Calculations with PET-OMAD-S in UPET provide the elastic constant C12 and mean nearest-neighbour distance of the 8 crystals of four elements shown in the table below. It should be kept in mind that the mean atomic mass is determined by the formula, not by the calculations.

| crystal | mean atomic mass (u) | C12 (GPa) | mean nearest-neighbour distance (Å) |
|---|---|---|---|
| CaZn2BiAs (P3m1) | 90.9 | 38 | 2.6770 |
| ZnInPS (R3m) | 60.8 | 45 | 2.3932 |
| Mg4TeSe2S (P3m1) | 51.9 | 40 | 2.5531 |
| InAg6AuS4 (R-3) | 90.6 | 50 | 2.5392 |
| AlIn4As3N2 (R3m) | 73.9 | 99 | 2.3302 |
| In3CuSb2Se2 (P-4m2) | 101.2 | 29 | 2.6288 |
| SrZnCdAs2 (P3m1) | 83.1 | 34 | 2.7233 |
| YScIn2N4 (R-3m) | 52.4 | 117 | 2.3175 |

Of the crystals listed, YScIn2N4 has the highest elastic constant C12, at 117 GPa, and In3CuSb2Se2 the lowest elastic constant C12, at 29 GPa. The table shows a broad inverse tendency: where the elastic constant C12 is higher, the mean nearest-neighbour distance is usually smaller. One departure concerns CaZn2BiAs and In3CuSb2Se2. With an elastic constant C12 of 38 GPa, CaZn2BiAs exceeds In3CuSb2Se2 (29 GPa), while its mean nearest-neighbour distance, at 2.6770 Å, is larger than that of In3CuSb2Se2, at 2.6288 Å.